# Crystals of three elements and their calculated net spin moment per atom and formation energy

Calculated net spin moment per atom and formation energy for 14 crystals of three elements are given in the table. The calculations used PBE as implemented in GPAW. Unlike the other columns, the mean atomic mass is taken from the formula rather than from any calculation.

| crystal | structure | mean atomic mass (u) | net moment per atom (μB) | formation energy (eV/atom) |
|---|---|---|---|---|
| Mn3CrGe4 | R3 | 63.42 | 0.8 | −0.082 |
| CaMnS2 | I4_1/amd | 39.78 | 0.0 | −1.283 |
| Fe5CoTe6 | P-3m1 | 91.98 | 0.9 | 0.039 |
| Mn3ZnTe4 | P-3m1 | 92.57 | 1.5 | −0.064 |
| HfMnO3 | R3c | 56.29 | 0.0 | −2.553 |
| VWO4 | P2_1/c | 49.80 | 0.4 | −2.112 |
| FeIrP | Amm2 | 93.01 | 0.7 | −0.331 |
| Fe2Co7Pt | P3m1 | 71.93 | 1.7 | 0.068 |
| Mn2ZnPt | P4/mmm | 92.58 | 0.0 | −0.132 |
| V2PBr | Amm2 | 53.19 | 0.0 | −0.395 |
| TiCoGe | P31m | 59.81 | 0.1 | −0.592 |
| MnZn5Te6 | P3m1 | 95.62 | 0.4 | −0.391 |
| Na2RuO3 | C2/m | 32.51 | 0.3 | −1.309 |
| CrCoO3 | R3c | 31.79 | 0.0 | −1.465 |

Crystals with a higher formation energy tend to have a larger net spin moment per atom as well, although the trend is not strict. Compare Mn2ZnPt with VWO4. The formation energy is −0.132 eV/atom for Mn2ZnPt and −2.112 eV/atom for VWO4, so it is higher for Mn2ZnPt, yet the net spin moment per atom of Mn2ZnPt, 0.0 μB, is smaller than the 0.4 μB of VWO4.